# Crystals of three elements: Fermi velocity, volume per atom and formation energy

Calculations with PBEsol in VASP 6.6.1 supply the Fermi velocity, volume per atom and formation energy of 8 crystals of three elements, and these values make up the table below.

\begin{tabular}{lrrrr}
\hline
crystal & structure & mean Fermi velocity (×10⁵ m/s) & volume per atom (Å³) & formation energy (eV/atom) \\
\hline
BaLu2Hf & P-6m2 & 3.0 & 29.65 & 0.236 \\
MgGaIn & I-4m2 & 12.4 & 23.75 & 0.113 \\
ZnAlCd & P4mm & 10.5 & 18.18 & 0.099 \\
In2AgAu & P3m1 & 8.1 & 20.66 & 0.023 \\
Ag2AuSn & Heusler & 11.1 & 18.44 & -0.009 \\
GaAgAu2 & F-43m & 9.0 & 16.72 & -0.053 \\
NiPtW2 & Pmm2 & 3.7 & 14.13 & -0.109 \\
ZrTaC & P3m1 & 2.9 & 14.95 & -0.594 \\
\hline
\end{tabular}

A larger volume per atom is generally accompanied by a higher formation energy in this table. One exception is In2AgAu. Its volume per atom of 20.66 Å³ exceeds the 18.18 Å³ of ZnAlCd, while its formation energy, at 0.023 eV/atom, is lower than that of ZnAlCd, at 0.099 eV/atom. Among these crystals, BaLu2Hf has the highest formation energy and ZrTaC the lowest.